Defect formation energy, maximum shift of a host atom and outward shift of the neighbours calculated for point defects in crystals that contain aluminium

Using VASP 6.6.1, the defect formation energy, maximum shift of a host atom and outward shift of the neighbours were calculated at the PBE level for 7 point defects in crystals that contain aluminium, and the values are summarised in the following table.

| crystal | crystal structure | defect | defect formation energy (eV) | max. shift of a host atom (Å) | mean outward shift of neighbours (Å) |
|---|---|---|---|---|---|
| Al8AsP7 | R3m | Al vacancy (site 2 of 8), cell of 47 atoms | 5.0 | 0.085 | -0.05 |
| Al3Ga3As5N | Pmm2 | Ga vacancy (site 1 of 3), cell of 23 atoms | 3.2 | 0.346 | 0.05 |
| TaAl3 | I4/mmm | Ta vacancy, cell of 35 atoms | 1.8 | 0.133 | -0.03 |
| Al3GaAsP3 | Pmm2 | Ga vacancy, cell of 31 atoms | 4.5 | 0.051 | -0.01 |
| Al3GaO6 | Cm | Al vacancy (site 1 of 3), cell of 29 atoms | 11.8 | 0.194 | 0.16 |
| TiAlCu | P3m1 | Ti vacancy, cell of 26 atoms | 1.8 | 0.056 | 0.00 |
| Al5Cu3 | Pmm2 | Al-on-Cu antisite (site 1 of 2), cell of 32 atoms | 0.5 | 0.163 | 0.03 |

The data show no consistent trend linking the outward shift of the neighbours to the defect formation energy. Crystals that contain gallium, of which there are 3, show a mean defect formation energy of 6.5 eV, against 2.3 eV for the rest of the table. The defects are neutral, and their energies are for atoms exchanged with the pure elements.